The table lists the lattice parameter a and formation energy of 7 crystals of space group P-31m that contain oxygen. We calculate all values with LDA in CP2K 2026.2.

| crystal | a (Å) | formation energy (eV/atom) |
|---|---|---|
| NiP2O6 | 4.454 | −1.988 |
| PbAs2O6 | 4.889 | −1.437 |
| NiAs2O6 | 4.765 | −1.251 |
| HgAs2O6 | 4.876 | −1.211 |
| NiSb2O6 | 5.192 | −1.190 |
| Sn6O | 5.966 | −0.071 |
| Si6O | 4.994 | 0.244 |

- The formation energy and the lattice parameter a follow a common trend: where the formation energy is higher, the lattice parameter a is usually larger too.
- One exception is NiAs2O6: its formation energy is higher than that of PbAs2O6 (−1.251 eV/atom against −1.437 eV/atom), yet its lattice parameter a is smaller (4.765 Å against 4.889 Å).
- Of all entries, Sn6O shows the largest lattice parameter a, at 5.966 Å, while NiP2O6 shows the smallest lattice parameter a, at 4.454 Å.